The table below lists distance to the site's neighbours, density of states near the Fermi level and change in volume per atom for 9 point defects in crystals that contain titanium, all calculated with HSE12s in the unnamed code.

```
crystal     crystal structure                      defect  mean distance to neighbours (Å)  DOS within 0.4 eV of the Fermi level (states/eV per atom)  change in volume (%)
Ti2InN               P6_3/mmc  Sn-doped, cell of 32 atoms                             2.99                                                      0.380                  -0.1
Ti2Pd                  I4/mmm  Nb-doped, cell of 27 atoms                             2.96                                                      0.541                   0.8
TiAg                   P4/nmm  Ta-doped, cell of 32 atoms                             2.89                                                      0.395                   0.1
Ti4AlRu5               P4/mmm                    12.5% Hf                             2.85                                                      0.201                   1.9
TiIr3              Cu3Au type  Ta-doped, cell of 32 atoms                             2.72                                                      0.470                   0.5
Ti4Co7Ge6               Im-3m                    16.7% Sb                             2.51                                                      0.387                   4.4
TiS                   WC type   V-doped, cell of 36 atoms                             2.43                                                      0.171                  -0.6
Ti4O5                    I4/m                    6.25% Cd                             2.20                                                      0.187                   2.9
Ba3TiTa2O9              P-3m1   N-doped, cell of 45 atoms                             1.97                                                      0.194                   0.1
```

- The density of states near the Fermi level and the distance to the site's neighbours move in the same direction for most of these crystals, with a higher density of states near the Fermi level generally meaning a larger distance to the site's neighbours.
- The tendency does not hold for Ta-doped TiIr3 and Sn-doped Ti2InN. The density of states near the Fermi level is 0.470 states/eV per atom for Ta-doped TiIr3 and 0.380 states/eV per atom for Sn-doped Ti2InN, while the distance to the site's neighbours is 2.72 Å and 2.99 Å respectively, so the distance to the site's neighbours of Ta-doped TiIr3 is smaller.
- A further counterexample: Ti4Co7Ge6 with 16.7% Sb has a higher density of states near the Fermi level than Ti4AlRu5 with 12.5% Hf, 0.387 states/eV per atom compared with 0.201 states/eV per atom, and still its distance to the site's neighbours (2.51 Å) is smaller than that of Ti4AlRu5 with 12.5% Hf (2.85 Å).
- Looking at the density of states near the Fermi level, Nb-doped Ti2Pd sits at the top with 0.541 states/eV per atom, while V-doped TiS is at the bottom with 0.171 states/eV per atom.